**Calculated densities of states near the Fermi level of crystals that contain copper**

For this report I calculated the densities of states near the Fermi level of 10 crystals that contain copper, using HSE06 in the unnamed code, and the results are gathered in the table below. The geometries come from an earlier relaxation with r2SCAN. It should be said that the mean atomic mass is taken from the formula and is not an output of the calculations.

```
crystal     structure  DOS within 0.2 eV of the Fermi level (states/eV per atom)  mean atomic mass (u)
NiCuAgSn       P2_1/m                                                       0.29                    87
CuPd             R-3m                                                       0.32                    85
HfCu2P2         P-3m1                                                       0.08                    74
Al6NiCuPt2       P3m1                                                       0.17                    67
Ti3Cu2Mo        P-3m1                                                       0.90                    61
Al4CuW         I4/mmm                                                       0.12                    59
Al3Cu2Rh       P4/mmm                                                       0.28                    52
Al4CuMo        I4/mmm                                                       0.13                    45
TiAl4Cu        I4/mmm                                                       0.71                    37
Ca2CuCl2O2     I4/mmm                                                       0.09                    35
```

I could not find a clear connection between the mean atomic mass and the density of states near the Fermi level in these results. Looking at the density of states near the Fermi level, the two ends of the range are Ti3Cu2Mo at 0.90 states/eV per atom and HfCu2P2 at 0.08 states/eV per atom.